The table holds calculated minimum direct gap and electron affinity for 8 films that contain indium. All runs used LDA in VASP. The crystal structures were relaxed beforehand with PBE.

```
crystal         crystal structure                   film  minimum direct gap (eV)  electron affinity (eV)
YScInN3(010)                    –  7 Å, Y at the surface                      1.3                   3.145
YScAlInN4(010)                 Cm                  8.8 Å                      1.3                   3.208
InP(110)              zinc blende                  8.4 Å                      1.1                   4.329
InAlN2(010)                Pmc2_1                 11.6 Å                      1.0                   4.566
Y2ScInN4(100)               I-4m2                  7.2 Å                      1.0                   3.019
ScInS3(10-10)            P6_3/mmc                 14.4 Å                      0.8                   5.022
GaInN2(010)                Pmc2_1                 11.8 Å                      0.5                   5.002
AlIn5N6(10-10)               P31m                 15.8 Å                      0.5                   5.230
```

The electron affinity is largest for AlIn5N6(10-10) and smallest for Y2ScInN4(100), at 5.230 eV and 3.019 eV respectively. Crystals with a larger electron affinity mostly have a smaller minimum direct gap, though not in every case. I note an exception in YScAlInN4(010) and Y2ScInN4(100). The electron affinity is 3.208 eV for YScAlInN4(010) and 3.019 eV for Y2ScInN4(100), and the minimum direct gap is 1.3 eV and 1.0 eV, so the minimum direct gap of YScAlInN4(010) is larger. Averaged over the 3 crystals that contain yttrium, the electron affinity is 3.124 eV, against 4.830 eV for the rest.